## Crystals of space group P3m1: net spin moments per atom

For 8 crystals of space group P3m1, the table gives the net spin moments per atom that SIESTA yields at the BLYP level. We take the crystal structures as relaxed with PBE and do not relax them again. The formula alone fixes the mean atomic mass, so the calculations do not affect it.

```
crystal   mean atomic mass (u)  net moment per atom (μB)
Co5Ag6Au                  94.9                      0.73
Co5Ag6Ir                  94.5                      0.72
Co5CuAg6                  83.8                      0.72
Co5NiAg6                  83.4                      0.74
AlCo5Ag6                  80.7                      0.71
CoNiGe                    63.4                      0.14
MgCu5O6                   36.5                      0.01
CrFeN2                    34.0                      0.43
```

The net spin moment per atom ranges from 0.01 μB for MgCu5O6 to 0.74 μB for Co5NiAg6. Where the mean atomic mass is higher, the net spin moment per atom is usually larger too.

An exception is Co5Ag6Ir, whose mean atomic mass of 94.5 u is higher than that of Co5NiAg6 (83.4 u), while its net spin moment per atom, 0.72 μB, is smaller than that of Co5NiAg6, 0.74 μB. Averaged over the 5 crystals that contain silver, the net spin moment per atom comes to 0.72 μB, against 0.19 μB for the rest.